# Calculated mean nearest-neighbour distance and surface energy for films with (111) faces

For 10 films with (111) faces, mean nearest-neighbour distance and surface energy were calculated with PET-OMat-S using UPET 0.3.1 and are tabulated below.

```
crystal,crystal structure,film,mean nearest-neighbour distance (Å),surface energy (J/m²)
Au(111),fcc,12.0 Å,2.9297,0.63
AgW3(111),Cu3Au type,9.2 Å,2.7118,2.23
Mo(111),bcc,6.4 Å,2.5973,3.04
AlCu3(111),Cu3Au type,8.5 Å,2.5778,1.32
Co(111),fcc,14.2 Å,2.4590,2.06
MnNi3(111),Cu3Au type,4.0 Å,2.4550,2.01
Ni3Si(111),Cu3Au type,10.0 Å,2.4537,1.87
Ni(111),fcc,4.1 Å,2.4240,2.02
Fe(111),bcc,4.9 Å,2.3780,2.76
CoSi2(111),fluorite,12.3 Å,2.3077,1.28
```

The mean nearest-neighbour distance is largest for Au(111) (2.9297 Å) and smallest for CoSi2(111) (2.3077 Å). These entries show no clear dependence of the mean nearest-neighbour distance on the surface energy.